All entries in the table come from r2SCAN calculations in VASP 6.6.1 and give the electron affinity and mean nearest-neighbour distance of 14 sheets that contain sulfur.

| crystal | electron affinity (eV) | mean nearest-neighbour distance (Å) |
|---|---|---|
| CrAsS4 | 5.5 | 2.213 |
| Ge2Sb2S5 | 4.8 | 2.678 |
| GaIn3Se3S | 4.6 | 2.543 |
| Pt3Te2Se2S2 | 4.4 | 2.475 |
| HfSnS4 | 6.2 | 2.547 |
| TiS2 | 5.8 | 2.423 |
| NbS2I2 | 4.0 | 2.488 |
| Zr2Hf3S10 | 5.2 | 2.546 |
| Mo2TeSe2S | 4.0 | 2.499 |
| HfSnSe3S | 6.2 | 2.618 |
| HfSnSe2S2 | 6.2 | 2.606 |
| ZrTiPtS6 | 5.3 | 2.435 |
| CdMoSO6 | 5.8 | 1.743 |
| NbS2Cl2 | 4.0 | 2.327 |

Values of mean nearest-neighbour distance range from 1.743 Å for CdMoSO6 to 2.678 Å for Ge2Sb2S5. No clear trend connects electron affinity with mean nearest-neighbour distance in this set.